### Density of states near the Fermi level, volume per atom and density of crystals of space group P3m1: calculated values

Please find below the density of states near the Fermi level, volume per atom and density of 9 crystals of space group P3m1, which I calculated with vdW-DF-C09 in SIESTA.

\begin{tabular}{lrrr}
\hline
crystal & DOS within 0.2 eV of the Fermi level (states/eV per atom) & volume per atom (Å³) & density (g/cm³) \\
\hline
NbWC & 0.365 & 13.098 & 12.20 \\
TaVC & 0.375 & 12.246 & 11.02 \\
Pt2TeSe3 & 0.564 & 21.808 & 9.58 \\
PtWSe4 & 0.196 & 20.897 & 9.20 \\
Zn2CuO3 & 0.496 & 11.641 & 5.76 \\
Ge3C & 0.187 & 17.584 & 5.43 \\
CoNiRuSi6 & 0.383 & 13.682 & 5.22 \\
Ge2SeS3 & 0.159 & 20.298 & 4.37 \\
Al3PN2 & 0.120 & 13.438 & 2.88 \\
\hline
\end{tabular}

There is no evident connection between the volume per atom and the density among these crystals. Density, in g/cm³, is 1.6605 times the mean atomic mass in u divided by the volume per atom in Å³. The 3 crystals that contain selenium have a mean volume per atom of 21.001 Å³, the others one of 13.615 Å³.